In this exercise we work with 10 crystals of space group I4mm that contain silicon, whose volume per atom and density of states near the Fermi level were computed at the PBE level in SIESTA 5.4.2.

```
crystal,volume per atom (Å³),DOS within 0.2 eV of the Fermi level (states/eV per atom)
BaGaNi2Si,19.83,0.537
LaRuSi3,18.38,0.381
CdIrSi3,16.80,0.384
PdPt3Si4,14.85,0.165
NiPt3Si4,14.18,0.183
CoNiIrSi6,14.07,0.275
CoPt3Si4,14.03,0.197
VCoNiSi6,13.91,0.325
NbVWSi6,13.83,0.288
Ni6SiS2,12.41,0.628
```

For this set, knowing density of states near the Fermi level tells us little about volume per atom. Averaged over the 3 crystals that contain platinum, the density of states near the Fermi level comes to 0.182 states/eV per atom, compared with 0.403 states/eV per atom for the rest. At the top of the range stands Ni6SiS2, with a density of states near the Fermi level of 0.628 states/eV per atom. At the bottom stands PdPt3Si4, with 0.165 states/eV per atom. Volumes from PBE are usually slightly larger than measured ones, which makes the densities slightly too low.